Calculated values of minimum direct gaps for crystals of three elements

Using VASP, we computed the minimum direct gaps of 11 crystals of three elements at the PBEsol0 level. The results are listed in the table. All calculations were performed on structures that had previously been relaxed with PBE+D3(BJ). The mean atomic mass listed in the table is not a calculated quantity but follows directly from the chemical formula.

```
crystal  structure  mean atomic mass (u)  minimum direct gap (eV)
Al2PN          R3m                  24.7                    0.816
MgSnO2        P4mm                  43.8                    3.419
TiSnS4       P-3m1                  49.1                    1.943
TaAlCl8         P2                  49.2                    4.648
ScTaCl8         P2                  51.0                    3.925
TaGaCl8         P2                  53.4                    4.692
ZnSnO2        P4mm                  54.0                    3.185
TaInCl8         P2                  57.9                    4.578
CdSnO2        P4mm                  65.8                    2.244
MoAsBr         R3m                  83.6                    2.099
BiSbTe3     P2_1/m                 142.7                    0.925
```

The minimum direct gap does not follow the mean atomic mass in any clear way across the table. The minimum direct gap shows no monotonic trend along TaAlCl8 4.648 eV, TaGaCl8 4.692 eV, TaInCl8 4.578 eV, although only one element changes, descending through its group.